**Crystals that contain molybdenum, calculated degree of spin polarisation near the Fermi level and formation energy**

Listed here are 7 crystals that contain molybdenum with their degree of spin polarisation near the Fermi level and formation energy. I obtained every value from PBE calculations run in VASP.

```json
[
  {"crystal": "MnMoGe2", "structure": "P2_1", "degree of spin polarisation (%)": 1.5, "formation energy (eV/atom)": -0.1014},
  {"crystal": "TiMoPb2O6", "structure": "Fm-3m", "degree of spin polarisation (%)": 17.4, "formation energy (eV/atom)": -1.9263},
  {"crystal": "Cs2CdMoF6", "structure": "Fm-3m", "degree of spin polarisation (%)": 100.0, "formation energy (eV/atom)": -2.3234},
  {"crystal": "CoRu2Mo", "structure": "P-6m2", "degree of spin polarisation (%)": 0.9, "formation energy (eV/atom)": 0.1285},
  {"crystal": "FeMo7", "structure": "Im-3m", "degree of spin polarisation (%)": 13.9, "formation energy (eV/atom)": 0.0600},
  {"crystal": "CoNiMo4", "structure": "R-3m", "degree of spin polarisation (%)": 0.5, "formation energy (eV/atom)": 0.6222},
  {"crystal": "Ba2MoPbO6", "structure": "P4/mmm", "degree of spin polarisation (%)": 58.3, "formation energy (eV/atom)": -2.0328}
]
```

I see a general tendency for the formation energy to decrease as the degree of spin polarisation near the Fermi level increases. FeMo7 goes against this. Its degree of spin polarisation near the Fermi level is higher than that of MnMoGe2 (13.9 % against 1.5 %), yet its formation energy is higher (0.0600 eV/atom against −0.1014 eV/atom). The formation energy is highest for CoNiMo4 and lowest for Cs2CdMoF6.